Using r2SCAN as implemented in VASP, the distance to the site's neighbours and change in volume per atom were calculated for 9 tin-doped crystals that contain phosphorus. The results are shown below.

```json
[
  {"crystal": "Al4Ga2AsP5", "crystal structure": "Cm", "defect": "Sn-doped, cell of 36 atoms", "mean distance to neighbours (Å)": 2.5403, "change in volume (%)": 1.07},
  {"crystal": "Al2Ga4As3P3", "crystal structure": "Pm", "defect": "Sn-doped, cell of 24 atoms", "mean distance to neighbours (Å)": 2.5754, "change in volume (%)": 3.22},
  {"crystal": "Ga2In2As3P", "crystal structure": "R3m", "defect": "Sn-doped, cell of 32 atoms", "mean distance to neighbours (Å)": 2.5988, "change in volume (%)": 1.02},
  {"crystal": "Al2In3As4P", "crystal structure": "R3m", "defect": "Sn-doped, cell of 30 atoms", "mean distance to neighbours (Å)": 2.6430, "change in volume (%)": 1.87},
  {"crystal": "Zn3P2", "crystal structure": "Ia-3", "defect": "Sn-doped, cell of 40 atoms", "mean distance to neighbours (Å)": 2.6518, "change in volume (%)": 2.15},
  {"crystal": "Ga3In4AsP6", "crystal structure": "Cm", "defect": "Sn-doped, cell of 28 atoms", "mean distance to neighbours (Å)": 2.6773, "change in volume (%)": 2.56},
  {"crystal": "CdSiP2", "crystal structure": "I-42d", "defect": "Sn-doped, cell of 32 atoms", "mean distance to neighbours (Å)": 2.6861, "change in volume (%)": 1.12},
  {"crystal": "Ru4AsP", "crystal structure": "P4mm", "defect": "Sn-doped, cell of 24 atoms", "mean distance to neighbours (Å)": 2.7069, "change in volume (%)": 1.85},
  {"crystal": "In4SbAsP2", "crystal structure": "P-42m", "defect": "Sn-doped, cell of 32 atoms", "mean distance to neighbours (Å)": 2.7291, "change in volume (%)": 0.09}
]
```

In this set, no crystal has a change in volume per atom above that of Sn-doped Al2Ga4As3P3 (3.22 %), and none has one below that of Sn-doped In4SbAsP2 (0.09 %). If we sort the crystals by change in volume per atom, the distance to the site's neighbours goes up and down without a clear pattern.